Mean nearest-neighbour distance, bulk modulus and maximum zone-centre phonon frequency without LO shift in crystals of three elements, computed values

Each row is one of 11 crystals of three elements. The columns give the mean nearest-neighbour distance, bulk modulus and maximum zone-centre phonon frequency without LO shift. These are calculated values (PW91, SIESTA).

```json
[
  {"crystal": "MgGeN2", "structure": "R3m", "mean nearest-neighbour distance (Å)": 1.9102, "bulk modulus (GPa)": 121, "max. phonon at Γ, no LO shift (cm⁻¹)": 776},
  {"crystal": "TaVC2", "structure": "P4/mmm", "mean nearest-neighbour distance (Å)": 2.1728, "bulk modulus (GPa)": 313, "max. phonon at Γ, no LO shift (cm⁻¹)": 676},
  {"crystal": "NbMoN2", "structure": "P-6m2", "mean nearest-neighbour distance (Å)": 2.1928, "bulk modulus (GPa)": 324, "max. phonon at Γ, no LO shift (cm⁻¹)": 619},
  {"crystal": "ScInN2", "structure": "P4/mmm", "mean nearest-neighbour distance (Å)": 2.3079, "bulk modulus (GPa)": 174, "max. phonon at Γ, no LO shift (cm⁻¹)": 498},
  {"crystal": "YSc2N3", "structure": "P-3m1", "mean nearest-neighbour distance (Å)": 2.3103, "bulk modulus (GPa)": 180, "max. phonon at Γ, no LO shift (cm⁻¹)": 600},
  {"crystal": "Ni3AuSn4", "structure": "P2/m", "mean nearest-neighbour distance (Å)": 2.5937, "bulk modulus (GPa)": 105, "max. phonon at Γ, no LO shift (cm⁻¹)": 258},
  {"crystal": "GaIn2Sb3", "structure": "Imm2", "mean nearest-neighbour distance (Å)": 2.7667, "bulk modulus (GPa)": 40, "max. phonon at Γ, no LO shift (cm⁻¹)": 195},
  {"crystal": "Na3CuI4", "structure": "P-43m", "mean nearest-neighbour distance (Å)": 2.8089, "bulk modulus (GPa)": 18, "max. phonon at Γ, no LO shift (cm⁻¹)": 173},
  {"crystal": "TaNbBi2", "structure": "Imm2", "mean nearest-neighbour distance (Å)": 2.9028, "bulk modulus (GPa)": 113, "max. phonon at Γ, no LO shift (cm⁻¹)": 203},
  {"crystal": "BaPI", "structure": "Cc", "mean nearest-neighbour distance (Å)": 2.9306, "bulk modulus (GPa)": 28, "max. phonon at Γ, no LO shift (cm⁻¹)": 179},
  {"crystal": "KMgAs", "structure": "P4/nmm", "mean nearest-neighbour distance (Å)": 2.9986, "bulk modulus (GPa)": 27, "max. phonon at Γ, no LO shift (cm⁻¹)": 304}
]
```

As a rule, a higher bulk modulus comes with a higher maximum zone-centre phonon frequency without LO shift. There may be exceptions. Compare NbMoN2 (bulk modulus 324 GPa, maximum zone-centre phonon frequency without LO shift 619 cm⁻¹) with MgGeN2 (bulk modulus 121 GPa, maximum zone-centre phonon frequency without LO shift 776 cm⁻¹). NbMoN2 has the higher bulk modulus, yet the lower maximum zone-centre phonon frequency without LO shift. GaIn2Sb3 and KMgAs are also an exception. GaIn2Sb3 has the higher bulk modulus (40 GPa against 27 GPa). But its maximum zone-centre phonon frequency without LO shift is lower: 195 cm⁻¹ against 304 cm⁻¹. 4 crystals in the table contain nitrogen. Their mean bulk modulus is 200 GPa. For the others, the mean is 92 GPa.